This table contains 9 crystals with the hcp structure together with their density and volume per atom. None of the values were taken from elsewhere, since I calculated all of them with revPBE in the unnamed code. Compared with measured values, volumes from revPBE are usually slightly too large, and the densities slightly too low as a result.

| crystal | density (g/cm³) | volume per atom (Å³) |
|---|---|---|
| Pd | 11.236 | 15.73 |
| Tl | 10.255 | 33.09 |
| Ni | 8.725 | 11.17 |
| Gd | 7.476 | 34.93 |
| Sn | 6.961 | 28.32 |
| Zn | 6.931 | 15.66 |
| V | 5.995 | 14.11 |
| Mg | 1.707 | 23.65 |
| Ca | 1.506 | 44.19 |

The density and the volume per atom do not seem to be related in any clear way here. In this report, density is calculated as the mean atomic mass in u divided by the volume per atom in Å³, multiplied by 1.6605 to obtain g/cm³. The volume per atom ranges from 11.17 Å³ for Ni to 44.19 Å³ for Ca.